# Calculated mean nearest-neighbour distance and density of states near the Fermi level across crystals of space group I4/mmm

The values of mean nearest-neighbour distance and density of states near the Fermi level in the table come from r2SCAN+rVV10 calculations in VASP on 12 crystals of space group I4/mmm. We derive the mean atomic mass from the formula, not from the calculations.

```
crystal   mean atomic mass (u)  mean nearest-neighbour distance (Å)  DOS within 0.2 eV of the Fermi level (states/eV per atom)
Al2Cu                     39.2                               2.5977                                                      0.366
NbAs2                     80.9                               2.7580                                                      0.448
Ti2Pd                     67.4                               2.7264                                                      0.574
Cu2Ag                     78.3                               2.5612                                                      0.286
V2W                       95.2                               2.6241                                                      1.129
Al2Ir                     82.1                               2.6196                                                      0.312
ZrAu2                    161.7                               2.9026                                                      0.538
SiGe2                     57.8                               2.6828                                                      0.388
TaPd3                    125.1                               2.7503                                                      0.333
BaRu2As2                  97.9                               2.6266                                                      0.341
Zr2Pd                     96.3                               2.8924                                                      0.628
TiH2                      16.6                               1.9064                                                      0.320
```

Crystals with a larger mean nearest-neighbour distance mostly have a higher mean atomic mass as well. An exception is NbAs2, whose mean nearest-neighbour distance of 2.7580 Å is larger than that of BaRu2As2 (2.6266 Å), while its mean atomic mass, 80.9 u, is lower than that of BaRu2As2, 97.9 u. The tendency also fails for Ti2Pd and V2W. Here Ti2Pd reaches 2.7264 Å in mean nearest-neighbour distance against 2.6241 Å for V2W, so its mean nearest-neighbour distance is larger, yet its mean atomic mass is lower, with 67.4 u against 95.2 u. The mean nearest-neighbour distance reaches its maximum for ZrAu2 (2.9026 Å) and its minimum for TiH2 (1.9064 Å). Despite a similar mean nearest-neighbour distance, 2.9026 Å for ZrAu2 and 2.8924 Å for Zr2Pd, the two differ clearly in the mean atomic mass: 161.7 u against 96.3 u.